## Calculated lattice parameter b and lattice parameter a for crystals of space group Cmm2 that contain selenium

This table holds lattice parameter b and lattice parameter a of 8 crystals of space group Cmm2 that contain selenium. Each value is a PET-OMAD-S result from UPET.

```json
[
  {"crystal": "ZnCd3Te2Se2", "b (Å)": 8.78, "a (Å)": 8.713},
  {"crystal": "Zn3CdTe2Se2", "b (Å)": 8.47, "a (Å)": 8.422},
  {"crystal": "TiVW2Se8", "b (Å)": 8.63, "a (Å)": 8.622},
  {"crystal": "Mg3CdSe2S2", "b (Å)": 8.25, "a (Å)": 8.240},
  {"crystal": "Na2Cd3Se2S2", "b (Å)": 8.85, "a (Å)": 8.590},
  {"crystal": "NbAu3Se2S2", "b (Å)": 8.57, "a (Å)": 8.254},
  {"crystal": "Zn6Cd2Te2SeS5", "b (Å)": 8.05, "a (Å)": 8.019},
  {"crystal": "WTeSe3O3", "b (Å)": 9.65, "a (Å)": 7.802}
]
```

Sorting by lattice parameter a does not bring out any clear order in lattice parameter b. Of all entries, ZnCd3Te2Se2 shows the largest lattice parameter a (8.713 Å) and WTeSe3O3 the smallest (7.802 Å).